# Effective electron masses across crystals that contain aluminium

Below are effective electron masses of 10 crystals that contain aluminium. None of the values is measured. They were computed in SIESTA with LDA. These calculations start from structures relaxed with PBE+D3(BJ). The formula determines the mean atomic mass. No calculation was involved.

\begin{tabular}{lrr}
\hline
crystal & electron mass (mₑ) & mean atomic mass (u) \\
\hline
AlB5N6 (Amm2) & 0.6 & 13.76 \\
ScAlB10N12 (Imm2) & 0.7 & 14.51 \\
Al2GaB3N6 (Amm2) & 0.6 & 20.01 \\
AlB5As6 (P-6m2) & 0.4 & 44.21 \\
Al4TeSe2S (P3m1) & 0.5 & 53.19 \\
Al4Te2SeS (P3m1) & 0.4 & 59.27 \\
Al7GaTe4Se4 (R3m) & 0.3 & 67.81 \\
AlGaIn2Se3S (P3m1) & 0.1 & 74.41 \\
AlGa3Te2Se2 (Cm) & 0.1 & 81.16 \\
LiAlI4 (I4\_1md) & 0.4 & 90.25 \\
\hline
\end{tabular}

Sorting by mean atomic mass roughly reverses the order by effective electron mass. The crystals with a higher mean atomic mass mostly show a smaller effective electron mass. Compare LiAlI4 with Al7GaTe4Se4. The mean atomic mass of LiAlI4 is higher, at 90.25 u against 67.81 u. The effective electron mass of LiAlI4 is larger, at 0.4 mₑ against 0.3 mₑ. This breaks the trend. The 3 crystals that contain nitrogen have a mean effective electron mass of 0.6 mₑ. The others average 0.3 mₑ.